### Crystals of the CsCl type: maximum zone-centre phonon frequency without LO shift, transverse speed of sound and lattice parameter a

Each row holds one of 14 crystals of the CsCl type. The columns give the maximum zone-centre phonon frequency without LO shift, transverse speed of sound and lattice parameter a, calculated with PET-OMat-S in UPET.

```
crystal  max. phonon at Γ, no LO shift (cm⁻¹)  transverse speed of sound (km/s)   a (Å)
CePt                                    81.99                               1.0  3.5733
ThBi                                    94.56                               1.3  3.9440
TaCu                                   155.26                               1.4  3.1145
LaZn                                   112.77                               1.7  3.7594
ZrCu                                   156.11                               1.8  3.2647
HfZn                                   158.73                               1.9  3.3010
MgAg                                   194.31                               2.2  3.3339
ScCd                                   165.92                               2.4  3.5453
NbMo                                   248.65                               2.5  3.2350
ScCu                                   187.88                               2.6  3.2505
VFe                                    203.47                               2.7  2.8776
VRu                                     94.96                               2.7  3.0057
AlRh                                   272.40                               3.4  3.0005
BeNi                                   487.34                               3.7  2.6032
```

A larger lattice parameter a tends to go with a lower transverse speed of sound. The rule does not hold for every pair. ScCd and TaCu form an exception. The lattice parameter a of ScCd is 3.5453 Å, against 3.1145 Å for TaCu. The transverse speed of sound of ScCd is 2.4 km/s, which is higher than the 1.4 km/s of TaCu. The transverse speed of sound ranges from 1.0 km/s for CePt to 3.7 km/s for BeNi.